Computed volume per atom, maximum zone-centre phonon frequency without LO shift and formation energy for a set of crystals of three elements

Listed below are 16 crystals of three elements and their volume per atom, maximum zone-centre phonon frequency without LO shift and formation energy, each computed in VASP 6.6.1 with PBEsol.

```
crystal	structure	volume per atom (Å³)	max. phonon at Γ, no LO shift (cm⁻¹)	formation energy (eV/atom)
AgPN2	I-42d	10.870	1062	-0.19
VGaO4	P-42_1m	10.069	846	-2.10
LiIO4	I4_1/a	12.019	788	-0.75
AuSiB	P6_3/mmc	13.677	754	0.46
TiNbC2	R-3m	10.469	712	-0.81
Sn3PbO8	Cmmm	12.676	708	-1.55
W3SnC	Pm-3m	14.685	679	0.35
CuBiO2	P2_1/m	15.879	634	-0.95
MgCd3O4	Pmmm	12.252	478	-1.46
Al4NiPt3	R3	13.896	374	-0.95
Al4Sb3As	Amm2	27.665	348	-0.16
LiSbS2	P-3m1	20.041	324	-0.67
Ca3SnSe	Pm-3m	31.379	324	-0.97
Ni3Pb2Se2	R-3m	18.222	314	-0.27
VCoGe	P6_3/mmc	12.085	303	-0.36
MnCdTe2	P3m1	32.298	185	-0.13
```

In general, the volume per atom is smaller where the maximum zone-centre phonon frequency without LO shift is higher. A counterexample is CuBiO2, whose maximum zone-centre phonon frequency without LO shift (634 cm⁻¹) is higher than that of VCoGe (303 cm⁻¹) but whose volume per atom (15.879 Å³) is larger than the value for VCoGe (12.085 Å³). The maximum zone-centre phonon frequencies without LO shift range from 185 cm⁻¹ for MnCdTe2 to 1062 cm⁻¹ for AgPN2.